### Computed density and mean nearest-neighbour distance of crystals that contain carbon

The following table gives the density and mean nearest-neighbour distance for 13 crystals that contain carbon. These values come from PBEsol calculations carried out in VASP 6.6.1. Mean atomic masses are obtained from the formula and are not results of the calculations.

```
crystal             density (g/cm³)  mean atomic mass (u)  mean nearest-neighbour distance (Å)
Ti3TaC2 (P6_3/mmc)            7.628                  58.1                                2.237
Ta4NbC5 (P-6m2)              12.837                  87.7                                2.256
SnC (R3m)                     6.814                  65.4                                2.178
RbSeCF3 (P2_1/c)              3.015                  38.9                                1.733
GeCO4 (Cc)                    3.721                  24.8                                1.448
TiTaAlC (P-3m1)               8.001                  67.0                                2.311
Ta3Nb4C7 (C2/m)              10.777                  71.3                                2.215
Ti2RuC (P6_3/mmc)             7.046                  52.2                                2.237
Hf5NbC2N4 (P-3m1)            12.907                  88.8                                2.241
BaSnCO (P3m1)                 5.823                  71.0                                2.226
GePb5C4 (P3m1)                9.287                 115.7                                2.335
TaV2WC4 (C2/m)               10.977                  64.3                                2.090
WSi4C5 (R3m)                  5.464                  35.6                                1.899
```

- Of the crystals in the table, Hf5NbC2N4 has the highest density (12.907 g/cm³) and RbSeCF3 the lowest density (3.015 g/cm³).
- Crystals with a higher density tend to have a higher mean atomic mass as well.
- Ti3TaC2 departs from this trend. Its density is higher than that of BaSnCO (7.628 g/cm³ against 5.823 g/cm³), yet its mean atomic mass is lower (58.1 u against 71.0 u).
- More room per atom makes BaSnCO the less dense of the two. With 20.3 Å³ per atom against 12.6 Å³ for Ti3TaC2, it is less dense despite its heavier atoms.
- Crystals that contain niobium, 3 in number, have a mean density of 12.174 g/cm³, whereas the others have one of 6.778 g/cm³.

These calculations do not establish that every listed crystal can be made. Some are known only on paper.